## Elastic constant C13, volume per atom and elastic constant C11 across crystals that contain niobium

This table holds calculated values of elastic constant C13, volume per atom and elastic constant C11 for 11 crystals that contain niobium. The calculations used PET-OMAD-S and were run in UPET.

<table>
<tr><th>crystal</th><th>C13 (GPa)</th><th>volume per atom (Å³)</th><th>C11 (GPa)</th></tr>
<tr><td>Nb2S5 (I4/mmm)</td><td>44.7</td><td>33.7</td><td>103</td></tr>
<tr><td>NbAl6W (P4/mmm)</td><td>60.5</td><td>15.2</td><td>173</td></tr>
<tr><td>Zr2Ti3Nb (P-6m2)</td><td>68.2</td><td>18.4</td><td>169</td></tr>
<tr><td>TaNb2P3 (I4/mmm)</td><td>84.9</td><td>16.0</td><td>260</td></tr>
<tr><td>Nb2C (P-3m1)</td><td>117.2</td><td>13.8</td><td>345</td></tr>
<tr><td>HfTiNb2C2N2 (P3m1)</td><td>134.3</td><td>10.7</td><td>473</td></tr>
<tr><td>NbCu (NiAs type)</td><td>140.4</td><td>16.1</td><td>157</td></tr>
<tr><td>TaNb2C3 (I4/mmm)</td><td>141.2</td><td>11.0</td><td>468</td></tr>
<tr><td>TaNb4C5 (P-6m2)</td><td>158.2</td><td>11.3</td><td>428</td></tr>
<tr><td>NbWCO (P3m1)</td><td>226.7</td><td>12.5</td><td>240</td></tr>
<tr><td>Ti3Ta2Nb2N7 (R3m)</td><td>243.0</td><td>10.0</td><td>451</td></tr>
</table>

As the elastic constant C11 grows, the volume per atom tends to fall, though not in every case. Compare Zr2Ti3Nb and NbCu: the elastic constant C11 is 169 GPa for Zr2Ti3Nb and 157 GPa for NbCu, while the volume per atom is 18.4 Å³ and 16.1 Å³. Against the tendency, the volume per atom of Zr2Ti3Nb is larger.